# Calculated ionisation energy, surface energy and band gap of films with (110) faces that contain oxygen

The following table covers 14 films with (110) faces that contain oxygen. The ionisation energy, surface energy and band gap given there were calculated in GPAW with PBEsol.

```
crystal        crystal structure    film  ionisation energy (eV)  surface energy (J/m²)  band gap (eV)
CaSO4(110)                 F-43m   9.0 Å                   6.656                    0.4          4.197
TaAlO4(110)               I4_1md   6.9 Å                   7.997                    1.3          3.383
HfTiO4(110)               I4_1md   9.4 Å                   7.598                    1.0          2.962
TiO2(110)               I4_1/amd   5.3 Å                   7.264                    1.1          2.865
Zn2SiO4(110)               I-42d   5.0 Å                   7.637                    0.8          2.796
V2Cd2O7(110)                C2/m   5.4 Å                   7.340                    0.5          2.560
Nb2O5(110)                  C2/m  11.0 Å                   6.727                    0.7          2.431
Ta2O5(110)                  Cmmm  11.0 Å                   6.550                    0.7          2.332
TaNO(110)                   C2/m   3.7 Å                   6.406                    0.9          2.292
Cd2As2O7(110)               C2/m   5.5 Å                   7.495                    0.6          2.097
Ge2N2O(110)               Cmc2_1  19.7 Å                   6.649                    1.4          2.080
SrO(110)               rock salt   9.1 Å                   3.097                    1.3          1.686
NaAgO(110)                I4/mmm  19.9 Å                   3.963                    0.3          1.395
MgO(110)               rock salt   4.5 Å                   4.480                    2.5          1.337
```

The band gap and the ionisation energy tend to rise together: crystals with a larger band gap mostly show a higher ionisation energy. An exception can be seen in CaSO4(110), whose band gap (4.197 eV) is larger than that of Zn2SiO4(110) (2.796 eV), while its ionisation energy (6.656 eV) is lower than that of Zn2SiO4(110) (7.637 eV). Another exception is Nb2O5(110), whose band gap of 2.431 eV is larger than that of Cd2As2O7(110) (2.097 eV), while its ionisation energy (6.727 eV) is nonetheless lower than the value for Cd2As2O7(110) (7.495 eV). The band gap ranges from 1.337 eV for MgO(110) to 4.197 eV for CaSO4(110).